**Calculated c-axis Drude plasma energy, mean nearest-neighbour distance and basal-plane product of resistivity and mean free path for crystals of space group R-3m that contain boron**

For 8 crystals of space group R-3m that contain boron, the c-axis Drude plasma energy, mean nearest-neighbour distance and basal-plane product of resistivity and mean free path were calculated with PBEsol, using the unnamed plane-wave code. The results are given in the following table.

```
crystal,c-axis Drude plasma energy (eV),mean nearest-neighbour distance (Å),basal-plane product of resistivity and mean free path (×10⁻¹⁶ Ω m²)
Mg2Ni3B,5.434,2.31,20.078
MoB2,7.460,1.93,10.303
HfNbB2,5.935,2.32,9.512
WB2,7.917,1.93,9.442
Hf2BC,4.403,2.33,8.767
ReB2,5.436,1.91,8.621
InBP2,9.386,2.36,8.120
TaSiB2,7.150,2.21,7.817
```

In this table the basal-plane product of resistivity and mean free path and the mean nearest-neighbour distance show no clear relation. Among these crystals the mean nearest-neighbour distance is largest for InBP2 (2.36 Å) and smallest for ReB2 (1.91 Å).